Here are 6 crystals of space group Imma that contain cadmium. The density, lattice parameter a and lattice parameter b in each row come from PBEsol calculations run in GPAW 26.7.0.

| crystal | density (g/cm³) | a (Å) | b (Å) |
|---|---|---|---|
| CdTiO3 | 6.29 | 5.489 | 7.56 |
| CaCd2 | 5.86 | 4.872 | 7.43 |
| ZnCdSnO4 | 6.77 | 6.247 | 6.39 |
| ZnCdGeO4 | 6.45 | 5.983 | 6.08 |
| ZnCdSiO4 | 5.85 | 5.844 | 5.92 |
| CdCuAg | 9.59 | 4.958 | 5.53 |

The lattice parameter a ranges from 4.872 Å for CaCd2 up to 6.247 Å for ZnCdSnO4. Knowing the density of a crystal in this table tells us little about its lattice parameter a.

Split the table: 3 crystals contain zinc. Their mean lattice parameter a is 6.025 Å, against 5.106 Å for the rest. Down one group of the periodic table: ZnCdSiO4 5.844 Å, ZnCdGeO4 5.983 Å, ZnCdSnO4 6.247 Å. The lattice parameter a goes up at each step.